Overview of crystals that contain magnesium with calculated Young's modulus and volume per atom

The table lists the Young's modulus and volume per atom of 6 crystals that contain magnesium, calculated with MEAM in LAMMPS.

| crystal | structure | Young's modulus (GPa) | volume per atom (Å³) |
|---|---|---|---|
| YMg | CsCl type | 57.3 | 26.609 |
| LiMg3 | Fm-3m | 36.5 | 22.033 |
| Li3Mg5 | Im-3m | 30.5 | 21.120 |
| LiMg2 | P-3m1 | 28.7 | 22.342 |
| LiMg2 | P-6m2 | 24.5 | 21.712 |
| Li3Mg | Fm-3m | 16.4 | 20.359 |

Li3Mg marks the lower end of the volume per atom values with 20.359 Å³, and YMg the upper end with 26.609 Å³. The table shows a tendency for the volume per atom to increase along with the Young's modulus. Counter to this tendency, the volume per atom of LiMg3 (22.033 Å³) is smaller than that of LiMg2 (P-3m1) (22.342 Å³), even though the Young's modulus of LiMg3 is higher (36.5 GPa vs 28.7 GPa).